**Crystals of space group P4/nmm, effective hole mass and band gap**

This table holds calculated effective hole mass and band gap for 10 crystals of space group P4/nmm. The method was LDA (VWN), and the program was FLEUR MaX-R8.1. Relaxation of the structures was done earlier, with PBEsol. The mean atomic mass is not a calculated result but follows from the formula. These calculations do not show whether all of these crystals can be made, and some exist only on paper.

<table>
<tr><th>crystal</th><th>mean atomic mass (u)</th><th>hole mass (mₑ)</th><th>band gap (eV)</th></tr>
<tr><td>SrClF</td><td>47</td><td>1.415</td><td>5.59</td></tr>
<tr><td>SrIF</td><td>78</td><td>0.824</td><td>4.15</td></tr>
<tr><td>NaLiSe</td><td>36</td><td>0.720</td><td>2.35</td></tr>
<tr><td>CsLiSe</td><td>73</td><td>0.912</td><td>2.32</td></tr>
<tr><td>KNaSe</td><td>47</td><td>2.366</td><td>1.87</td></tr>
<tr><td>BaCuSF</td><td>63</td><td>0.849</td><td>1.46</td></tr>
<tr><td>LaCuSeO</td><td>74</td><td>0.529</td><td>1.42</td></tr>
<tr><td>BaAgSF</td><td>74</td><td>0.738</td><td>1.38</td></tr>
<tr><td>LiBeP</td><td>16</td><td>0.355</td><td>1.07</td></tr>
<tr><td>NaCaSb</td><td>62</td><td>1.813</td><td>0.90</td></tr>
</table>

No clear link between band gap and effective hole mass appears here.